What follows is a table of distance to the site's neighbours, change in volume per atom and substitution energy for 10 point defects in crystals that contain carbon, computed with PBEsol in VASP.

| crystal | crystal structure | defect | mean distance to neighbours (Å) | change in volume (%) | substitution energy (eV) |
|---|---|---|---|---|---|
| Ta2NbC3 | P-3m1 | P-doped, cell of 24 atoms | 2.4078 | 3.70 | 1.6 |
| TiTa2MoC2 | P3m1 | Mn-doped, cell of 24 atoms | 2.0041 | -1.46 | 1.3 |
| TiMo3CN3 | P3m1 | O-doped, cell of 32 atoms | 2.2114 | 0.01 | -1.4 |
| Hf2Ti6CN7 | I4/mmm | Sn-doped, cell of 32 atoms | 2.1923 | 2.09 | 6.5 |
| TiSiC2 | P3m1 | As-doped, −1.5% biaxial strain in the (0001) plane, cell of 32 atoms | 2.3149 | 2.43 | 2.1 |
| SiGe2C | P3m1 | Al-doped, cell of 36 atoms | 2.1319 | -0.72 | 0.2 |
| Zr2CN | R-3m | Hf-doped, cell of 28 atoms | 2.2844 | -0.29 | -0.1 |
| TiMoC2 | R-3m | Pb-doped, cell of 28 atoms | 2.3026 | 3.55 | 7.1 |
| Ti4AlGaC2 | P-6m2 | B-doped, cell of 32 atoms | 2.1416 | 0.90 | 1.6 |
| Na4Au2SeC | Amm2 | Te-doped, cell of 32 atoms | 3.0006 | 6.14 | 0.5 |

The largest change in volume per atom in the table belongs to Te-doped Na4Au2SeC at 6.14 %, and the smallest to Mn-doped TiTa2MoC2 at -1.46 %. There is a tendency for distance to the site's neighbours and change in volume per atom to rise together: where the distance to the site's neighbours is larger, the change in volume per atom is usually larger too. Against the tendency, Hf-doped Zr2CN and Sn-doped Hf2Ti6CN7 stand the other way round in change in volume per atom: Hf-doped Zr2CN has the larger distance to the site's neighbours (2.2844 Å vs. 2.1923 Å), but a change in volume per atom of -0.29 %, which is smaller than 2.09 %. The distance to the site's neighbours of Hf-doped Zr2CN (2.2844 Å) is close to that of Pb-doped TiMoC2 (2.3026 Å). Their change in volume per atom, however, is -0.29 % and 3.55 % respectively. The defects are neutral, and their energies are for atoms exchanged with the pure elements.